The table below lists the volume per atom and maximum atomic spin moment of 20 crystals of space group R-3. I calculate all values with PBE+U in VASP.

```json
[
  {"crystal": "KLuFe6O8", "volume per atom (Å³)": 12.35, "max. spin moment of an atom (μB)": 3.7},
  {"crystal": "Cd2NiWO6", "volume per atom (Å³)": 12.03, "max. spin moment of an atom (μB)": 1.8},
  {"crystal": "GdAg3Br6", "volume per atom (Å³)": 30.13, "max. spin moment of an atom (μB)": 6.9},
  {"crystal": "NaCa3V4O12", "volume per atom (Å³)": 11.18, "max. spin moment of an atom (μB)": 1.0},
  {"crystal": "CaMnB2O6", "volume per atom (Å³)": 10.43, "max. spin moment of an atom (μB)": 3.2},
  {"crystal": "CaNiC2O6", "volume per atom (Å³)": 10.86, "max. spin moment of an atom (μB)": 1.8},
  {"crystal": "Mn4ZnNi3O12", "volume per atom (Å³)": 9.67, "max. spin moment of an atom (μB)": 3.2},
  {"crystal": "Na6Cr6NiO14", "volume per atom (Å³)": 11.00, "max. spin moment of an atom (μB)": 2.8},
  {"crystal": "KV4Co3O12", "volume per atom (Å³)": 10.38, "max. spin moment of an atom (μB)": 2.7},
  {"crystal": "Ni7SnO12", "volume per atom (Å³)": 9.61, "max. spin moment of an atom (μB)": 1.8},
  {"crystal": "FeNiAg2F6", "volume per atom (Å³)": 13.11, "max. spin moment of an atom (μB)": 3.8},
  {"crystal": "KV3Cr4O12", "volume per atom (Å³)": 10.57, "max. spin moment of an atom (μB)": 3.1},
  {"crystal": "Mn3ZnO7", "volume per atom (Å³)": 11.29, "max. spin moment of an atom (μB)": 3.2},
  {"crystal": "Mn7HgO12", "volume per atom (Å³)": 10.63, "max. spin moment of an atom (μB)": 4.0},
  {"crystal": "KMn8O13", "volume per atom (Å³)": 11.58, "max. spin moment of an atom (μB)": 4.0},
  {"crystal": "Ca2MnB6O12", "volume per atom (Å³)": 10.95, "max. spin moment of an atom (μB)": 4.7},
  {"crystal": "Cr8AgO13", "volume per atom (Å³)": 11.18, "max. spin moment of an atom (μB)": 2.9},
  {"crystal": "Cr3NiO7", "volume per atom (Å³)": 11.51, "max. spin moment of an atom (μB)": 2.3},
  {"crystal": "Ba3Cr4O9", "volume per atom (Å³)": 13.31, "max. spin moment of an atom (μB)": 2.9},
  {"crystal": "CsRb2NiF6", "volume per atom (Å³)": 20.29, "max. spin moment of an atom (μB)": 2.3}
]
```

I see no clear relation between the volume per atom and the maximum atomic spin moment in this table. Ni7SnO12 has the smallest volume per atom, 9.61 Å³, and GdAg3Br6 the largest, 30.13 Å³. The crystals that contain oxygen (17 of them) have a mean volume per atom of 11.09 Å³, the others one of 21.18 Å³.